Calculated values (r2SCAN, VASP) of the band gap and formation energy are tabulated for 16 crystals of space group I2_12_12_1.

\begin{tabular}{lrr}
\hline
crystal & band gap (eV) & formation energy (eV/atom) \\
\hline
CdSnBiSb & 0.00 & -0.020 \\
BeGeTeC & 0.00 & 0.398 \\
CuBSeS & 1.85 & -0.315 \\
ZnPbSbAs & 0.00 & -0.059 \\
TiBeTeC & 0.00 & -0.064 \\
InAgTeS & 0.68 & -0.448 \\
ZnSnAsP & 0.76 & -0.262 \\
ZnGeAsP & 1.19 & -0.253 \\
ZnSiAsP & 1.41 & -0.333 \\
Si3Ge4Sn & 0.57 & 0.048 \\
ZnHg2Te3 & 0.00 & -0.203 \\
LaZrNO2 & 2.66 & -3.118 \\
BePbTeC & 0.00 & 0.544 \\
InCuSeS & 0.22 & -0.600 \\
PtSeS & 0.00 & 0.106 \\
Ga3CuAsPTe2 & 0.51 & -0.390 \\
\hline
\end{tabular}

A steady fall in the band gap is found down the group in ZnSiAsP 1.41 eV, ZnGeAsP 1.19 eV, ZnSnAsP 0.76 eV. Where the formation energy is higher, the band gap is mostly smaller.

An exception is ZnGeAsP: its formation energy is higher than that of InCuSeS (−0.253 eV/atom against −0.600 eV/atom), yet its band gap is larger (1.19 eV against 0.22 eV). Averaged over the 3 crystals that contain beryllium, the band gap is 0.00 eV. Over the remaining crystals it is 0.76 eV.